**Density and volume per atom for a set of crystals of space group Cm**

The table lists density and volume per atom for 10 crystals of space group Cm, calculated with MACE-MPA-0 in MACE 0.3.16. Mean atomic masses are derived from the formulas, not from the calculations.

```
crystal     mean atomic mass (u)  density (g/cm³)  volume per atom (Å³)
Cd4Te3Se                     114            5.390                  35.1
Mn2CuAuSb2                   102            8.159                  20.8
ZrHf2SiSe8                    92            5.554                  27.6
Cd6SeS5                       76            4.695                  26.9
MgZn5Se6                      69            4.687                  24.4
In6PN5                        66            6.241                  17.5
Zn3HgS4                       66            4.990                  21.8
AlIn2B3N6                     31            4.620                  11.2
Si2Ge2SN4O                    31            3.737                  13.6
B3AsP2                        28            3.751                  12.5
```

Mean atomic mass and volume per atom tend to move together here. Crystals with a higher mean atomic mass mostly show a larger volume per atom. The tendency does not hold for Mn2CuAuSb2 compared with Cd6SeS5. With mean atomic mass values of 102 u and 76 u, their volumes per atom are 20.8 Å³ and 26.9 Å³, so the volume per atom of Mn2CuAuSb2 is smaller. Of the crystals listed, 4 contain selenium. Their mean volume per atom is 28.5 Å³, against 16.2 Å³ for the others.